**Table of maximum shift of a host atom, outward shift of the neighbours and gap between filled and empty levels for point defects in crystals that contain bromine**

For 13 point defects in crystals that contain bromine we calculated the maximum shift of a host atom, outward shift of the neighbours and gap between filled and empty levels with PBE, using GPAW, and the results are collected in the following table.

<table>
<tr><th>crystal</th><th>crystal structure</th><th>defect</th><th>max. shift of a host atom (Å)</th><th>mean outward shift of neighbours (Å)</th><th>gap between filled and empty levels (eV)</th></tr>
<tr><td>SrBr2</td><td>Pnma</td><td>Br-on-Sr antisite, cell of 24 atoms</td><td>0.41</td><td>0.1</td><td>0.32</td></tr>
<tr><td>CsAuBr3</td><td>I4/mmm</td><td>Au vacancy (4-fold site), cell of 29 atoms</td><td>0.55</td><td>0.4</td><td>0.00</td></tr>
<tr><td>LiBr</td><td>I4/mmm</td><td>Br vacancy, +2% biaxial strain in the (001) plane, cell of 31 atoms</td><td>0.12</td><td>0.0</td><td>0.54</td></tr>
<tr><td>LiCrAsBr</td><td>P3m1</td><td>Cr vacancy, cell of 35 atoms</td><td>0.16</td><td>0.0</td><td>0.20</td></tr>
<tr><td>K2PtBr4</td><td>P4/mmm</td><td>Pt-on-Br antisite, +2.4% biaxial strain in the (001) plane, cell of 28 atoms</td><td>0.08</td><td>-0.1</td><td>0.12</td></tr>
<tr><td>Bi4BrCl3O4</td><td>Amm2</td><td>Bi vacancy (site 2 of 3), cell of 23 atoms</td><td>0.33</td><td>0.2</td><td>0.00</td></tr>
<tr><td>CdBr2</td><td>–</td><td>Cd vacancy, sheet, cell of 35 atoms</td><td>0.13</td><td>0.1</td><td>0.03</td></tr>
<tr><td>Li4BrCl3</td><td>R-3m</td><td>Cl-on-Br antisite, cell of 32 atoms</td><td>0.07</td><td>-0.1</td><td>5.24</td></tr>
<tr><td>Na3BrCl2</td><td>P-6m2</td><td>Cl-on-Br antisite, cell of 24 atoms</td><td>0.06</td><td>-0.1</td><td>4.01</td></tr>
<tr><td>As4P3Br3</td><td>–</td><td>As vacancy (next to 4 P), sheet, cell of 29 atoms</td><td>1.00</td><td>-0.4</td><td>0.00</td></tr>
<tr><td>Cs2InAgBr6</td><td>Fm-3m</td><td>Cs vacancy, cell of 29 atoms</td><td>0.13</td><td>0.1</td><td>0.00</td></tr>
<tr><td>Li2BrCl</td><td>R-3m</td><td>Br-on-Cl antisite, cell of 28 atoms</td><td>0.08</td><td>0.1</td><td>5.07</td></tr>
<tr><td>NaBr</td><td>R-3m</td><td>Na vacancy, +1.5% biaxial strain in the (111) plane, cell of 31 atoms</td><td>0.12</td><td>0.1</td><td>0.00</td></tr>
</table>

Among the crystals that contain chlorine, 4 in all, the mean gap between filled and empty levels is 3.58 eV, while the remaining crystals average 0.13 eV. Crystals with a larger maximum shift of a host atom mostly have a smaller gap between filled and empty levels. The tendency does not hold everywhere. Compare the Br-on-Sr antisite in SrBr2 and the Na vacancy in NaBr: the maximum shift of a host atom is 0.41 Å for the Br-on-Sr antisite in SrBr2 and 0.12 Å for the Na vacancy in NaBr, while the gap between filled and empty levels is 0.32 eV for the Br-on-Sr antisite in SrBr2 and 0.00 eV for the Na vacancy in NaBr, so the gap between filled and empty levels of the Br-on-Sr antisite in SrBr2 is larger.